## Calculated density and mean nearest-neighbour distance for crystals of space group I4/m

We now look at 11 crystals of space group I4/m. Their density and mean nearest-neighbour distance, as given below, come from MACE-MPA-0 calculations carried out in MACE 0.3.16. We should keep in mind that the mean atomic mass comes from the formula alone, not from the calculations.

| crystal | mean atomic mass (u) | density (g/cm³) | mean nearest-neighbour distance (Å) |
|---|---|---|---|
| Au4Mo | 176.77 | 16.88 | 2.84 |
| Ag4Mo | 105.49 | 10.03 | 2.89 |
| HfTiPb2O6 | 73.68 | 9.16 | 2.14 |
| RuSnPb2O6 | 73.02 | 9.09 | 2.15 |
| Cu4Mo | 70.03 | 9.07 | 2.56 |
| Nb5Cu4Si4 | 63.93 | 7.35 | 2.44 |
| Sr2PtTeO6 | 59.39 | 7.02 | 2.20 |
| Fe4Co | 56.46 | 7.96 | 2.48 |
| Ca2HfSnO6 | 47.34 | 6.00 | 2.15 |
| ZnGa2GeO6 | 37.34 | 5.50 | 1.90 |
| SrTiO3 | 36.70 | 4.14 | 1.95 |

Crystals with a higher density mostly have a higher mean atomic mass as well, although this is a tendency rather than a strict rule. Not every pair follows this. Although Fe4Co has a higher density than Nb5Cu4Si4 (7.96 g/cm³ against 7.35 g/cm³), its mean atomic mass is lower (56.46 u against 63.93 u). At first sight it may seem odd that Nb5Cu4Si4 is less dense than Fe4Co although its atoms are heavier. The explanation is that they take up more room, with a volume per atom of 14.45 Å³ against 11.78 Å³. Since density is mean atomic mass divided by volume per atom, this is the whole reason. The mean density is 11.99 g/cm³ among the 3 crystals that contain molybdenum and 7.03 g/cm³ among the rest.